We ran r2SCAN+rVV10 calculations in the unnamed code for 8 films that contain cobalt. The table gives the resulting density of states near the Fermi level and work function for each of them. Before these calculations, all structures had been relaxed with r2SCAN.

```
crystal           crystal structure    film  DOS within 0.2 eV of the Fermi level (states/eV per atom)  work function (eV)
La2CoCuO6(11-20)                R-3   5.5 Å                                                      0.164                 5.4
Al5CoRu4(110)                P4/mmm   4.2 Å                                                      0.702                 4.8
Al5Co4Ru(101)                P4/mmm  11.2 Å                                                      0.345                 4.1
HfCo4Ge6(100)                 I-42m   9.2 Å                                                      0.610                 4.6
Ta8Co(110)                   I4/mmm  20.3 Å                                                      0.909                 5.0
FeCo8Ni3(10-10)               P-31m  11.1 Å                                                      0.803                 4.6
CoIrSiGe(100)                  P2_1   9.2 Å                                                      0.689                 4.7
Co2NiSi6(100)                I4/mmm   7.5 Å                                                      0.510                 5.2
```

There is no clear link between the density of states near the Fermi level and the work function in these results. The largest work function belongs to La2CoCuO6(11-20) and the smallest work function to Al5Co4Ru(101), with 5.4 eV and 4.1 eV respectively.